**Crystals of space group C2/m: estimated Vickers hardness, bulk modulus and Debye temperature**

The table below holds calculated values of estimated Vickers hardness, bulk modulus and Debye temperature for 6 crystals of space group C2/m. All of them come from PET-OMat-S runs in UPET 0.3.1.

```
crystal  estimated Vickers hardness (GPa)  bulk modulus (GPa)  elastic Debye temperature (K)
SiSn                                 5.19                  53                         304.78
Si4Sn                                6.73                  73                         424.42
Si                                   7.81                  79                         578.20
SiGe                                 7.94                  72                         436.48
Si4Ge                                8.63                  81                         527.46
Si4C                                10.92                 111                         692.47
```

SiSn shows the lowest estimated Vickers hardness, 5.19 GPa, and Si4C the highest, 10.92 GPa. The table shows a tendency for the bulk modulus to increase with the estimated Vickers hardness. Compare SiGe with Si4Sn: SiGe has the higher estimated Vickers hardness (7.94 GPa versus 6.73 GPa) but the lower bulk modulus (72 GPa versus 73 GPa).